## Computed Young's modulus, band gap and transverse speed of sound of crystals that contain oxygen

We calculated Young's modulus, band gap and transverse speed of sound for 7 crystals that contain oxygen. The method was rVV10. The program was VASP 6.6.1. The results are listed below.

| crystal | structure | Young's modulus (GPa) | band gap (eV) | transverse speed of sound (km/s) |
|---|---|---|---|---|
| BaSiO3 | cubic perovskite | 286.8 | 0.8 | 4.328 |
| BaTiO3 | cubic perovskite | 266.6 | 1.7 | 4.279 |
| HfPbO3 | cubic perovskite | 225.1 | 2.3 | 2.972 |
| SnPbO3 | cubic perovskite | 207.8 | 0.9 | 3.053 |
| PbZrO3 | cubic perovskite | 202.8 | 2.2 | 3.182 |
| HfO2 | I4_1/amd | 133.0 | 4.4 | 2.435 |
| SnO2 | I4_1/amd | 122.8 | 1.0 | 2.792 |

The transverse speed of sound ranges from 2.435 km/s for HfO2 to 4.328 km/s for BaSiO3. Crystals with a higher Young's modulus mostly have a higher transverse speed of sound as well. HfPbO3 and PbZrO3 run against this tendency. The Young's modulus of HfPbO3 is higher, at 225.1 GPa against 202.8 GPa. Yet its transverse speed of sound is lower, at 2.972 km/s against 3.182 km/s.